Each of the 19 crystals that contain oxygen in this table comes with its density and mean nearest-neighbour distance, as calculated with MACE-MPA-0+D3(BJ) in MACE 0.3.16.

<table>
<tr><th>crystal</th><th>density (g/cm³)</th><th>mean nearest-neighbour distance (Å)</th></tr>
<tr><td>BiFeO3 (R3c)</td><td>8.142</td><td>2.06</td></tr>
<tr><td>Ta2O5 (Cm)</td><td>8.072</td><td>1.95</td></tr>
<tr><td>LiHf2BiO6 (C2/m)</td><td>7.279</td><td>2.03</td></tr>
<tr><td>Ba2LiReO6 (Fm-3m)</td><td>6.901</td><td>2.13</td></tr>
<tr><td>Ba2ZrTiO6 (Amm2)</td><td>6.053</td><td>2.19</td></tr>
<tr><td>Ba3ZrTi2O9 (P4mm)</td><td>6.005</td><td>2.16</td></tr>
<tr><td>Zn3CdO4 (Cm)</td><td>5.880</td><td>2.01</td></tr>
<tr><td>La2SeO6 (C2/c)</td><td>5.827</td><td>1.99</td></tr>
<tr><td>Zr3TiO8 (P-4m2)</td><td>5.574</td><td>2.04</td></tr>
<tr><td>BaSrTi2O6 (Imm2)</td><td>5.503</td><td>2.07</td></tr>
<tr><td>TaAl3O7 (Cmmm)</td><td>5.360</td><td>1.89</td></tr>
<tr><td>ZrGeO4 (I-4m2)</td><td>4.937</td><td>1.94</td></tr>
<tr><td>SiO2 (P4_2/mnm)</td><td>4.165</td><td>1.77</td></tr>
<tr><td>Ca3Mn2O7 (Cmcm)</td><td>4.151</td><td>2.01</td></tr>
<tr><td>NaNbO3 (C2/c)</td><td>3.881</td><td>2.01</td></tr>
<tr><td>ScAl3O6 (R-3)</td><td>3.629</td><td>1.88</td></tr>
<tr><td>SnSiO4 (P6_3)</td><td>3.063</td><td>1.68</td></tr>
<tr><td>ZrTiO4 (Pmc2_1)</td><td>3.051</td><td>1.92</td></tr>
<tr><td>SiGeO4 (P6_3mc)</td><td>2.390</td><td>1.63</td></tr>
</table>

A larger mean nearest-neighbour distance mostly comes with a higher density. The trend does not hold for BaSrTi2O6 and Ta2O5. With 2.07 Å against 1.95 Å, BaSrTi2O6 is the one whose mean nearest-neighbour distance is larger, but its density is lower (5.503 g/cm³ against 8.072 g/cm³). The comparison of Ba2ZrTiO6 with BiFeO3 also goes against the trend. The mean nearest-neighbour distance of Ba2ZrTiO6 is larger (2.19 Å versus 2.06 Å), while its density (6.053 g/cm³) is lower than that of BiFeO3 (8.142 g/cm³). Although the mean nearest-neighbour distance of LiHf2BiO6 (2.03 Å) is close to that of Ca3Mn2O7 (2.01 Å), the two differ clearly in density: 7.279 g/cm³ for LiHf2BiO6, 4.151 g/cm³ for Ca3Mn2O7. Ba2ZrTiO6 has the largest mean nearest-neighbour distance in the table, at 2.19 Å, and SiGeO4 the smallest, at 1.63 Å.